This page lists the bulk modulus, elastic constant C13 and elastic constant C44 of 9 crystals that contain molybdenum. I calculated all values with PBEsol in the unnamed code.

| crystal | bulk modulus (GPa) | C13 (GPa) | C44 (GPa) |
|---|---|---|---|
| MoB2 (I4_1/amd) | 329.70 | 236 | 186 |
| CoRuMo2 (P4/mmm) | 291.26 | 227 | 161 |
| NbMo2 (P-3m1) | 247.33 | 194 | 125 |
| Ta3MoN4 (P-6m2) | 363.98 | 189 | 192 |
| TiRuMo2N4 (P3m1) | 312.02 | 184 | 150 |
| AlCu2Mo3 (P4/mmm) | 211.63 | 171 | 121 |
| TaMoCS (P3m1) | 257.82 | 162 | 213 |
| Mo2AlC (P-6m2) | 225.19 | 125 | 168 |
| MoSiSn (P3_212) | 169.82 | 109 | 103 |

Bulk modulus ranges from 169.82 GPa for MoSiSn up to 363.98 GPa for Ta3MoN4. I see a general tendency for a higher elastic constant C13 to go with a higher bulk modulus. One exception is CoRuMo2: its elastic constant C13 is higher than that of Ta3MoN4 (227 GPa against 189 GPa), yet its bulk modulus is lower (291.26 GPa against 363.98 GPa).